Using UPET with PET-OMat-S, I calculated the Poisson's ratio, Young's modulus and elastic constant C12 of 14 crystals of space group P4mm, and these are the values.

\begin{tabular}{lrrr}
\hline
crystal & Poisson's ratio & Young's modulus (GPa) & C12 (GPa) \\
\hline
Hf2TiVN4 & 0.270 & 339 & 206 \\
Fe2Co3Ni3 & 0.285 & 222 & 146 \\
FeCo2Ni & 0.291 & 207 & 42 \\
Al3CoNiRh & 0.294 & 212 & 135 \\
Hf2WMoN4 & 0.313 & 324 & 275 \\
TaInCoRu & 0.316 & 184 & 143 \\
NbW2Mo & 0.322 & 269 & 170 \\
TaCuRhRu & 0.337 & 211 & 212 \\
RbTi2PC & 0.347 & 44 & 71 \\
HfTiAg3 & 0.352 & 101 & 118 \\
AlGaNi2Cu2Ru2 & 0.353 & 158 & 178 \\
TiZnNiCu & 0.364 & 103 & 130 \\
KIn2AsC & 0.373 & 21 & 37 \\
BaTaAl4Au4 & 0.444 & 27 & 66 \\
\hline
\end{tabular}

The Young's modulus and the elastic constant C12 tend to go together: a higher Young's modulus mostly comes with a higher elastic constant C12. This does not hold for Al3CoNiRh and AlGaNi2Cu2Ru2. With 212 GPa against 158 GPa, Al3CoNiRh has the higher Young's modulus, yet its elastic constant C12 is lower: 135 GPa against 178 GPa. I find a further exception in HfTiAg3 and FeCo2Ni. For HfTiAg3 I get a Young's modulus of 101 GPa and an elastic constant C12 of 118 GPa, whereas FeCo2Ni, with the higher Young's modulus of 207 GPa, has an elastic constant C12 of 42 GPa, which is lower. For the 3 crystals that contain hafnium, the elastic constant C12 averages 200 GPa, while the others average 121 GPa.